For 10 point defects in crystals that contain germanium, gap between filled and empty levels and maximum atomic spin moment were computed with HSE06, using VASP, and are collected below. Structures were relaxed beforehand with r2SCAN.

| crystal | crystal structure | defect | gap between filled and empty levels (eV) | max. spin moment of an atom (μB) |
|---|---|---|---|---|
| SiGe3 | C2/m | Mn-doped, cell of 32 atoms | 0.00 | 3.95 |
| GeTe | R3m | 12.5% Cr | 0.00 | 3.90 |
| Si3Ge3N8 | Cc | Si vacancy (site 1 of 3), cell of 27 atoms | 0.00 | 0.70 |
| Si3Ge | P3m1 | As-doped, cell of 36 atoms | 0.00 | 0.03 |
| GeSiC2 | P-4m2 | B-doped, cell of 32 atoms | 0.00 | 0.22 |
| Ge3N4 | P6_3/m | 4.17% Ni | 0.74 | 1.91 |
| MgGeAs2 | I-42d | Ta-doped, cell of 32 atoms | 0.77 | 0.58 |
| Si5GeN8 | Pm | 6.25% C | 1.96 | 0.39 |
| Si3GeO8 | Immm | Fe-doped, cell of 36 atoms | 2.10 | 1.85 |
| SiGe3O8 | C2 | Ge vacancy (site 2 of 2), cell of 23 atoms | 2.57 | 0.86 |

The largest maximum atomic spin moment in the table belongs to Mn-doped SiGe3 (3.95 μB), the smallest maximum atomic spin moment to As-doped Si3Ge (0.03 μB). Across these crystals, maximum atomic spin moment and gap between filled and empty levels do not follow each other in any evident way.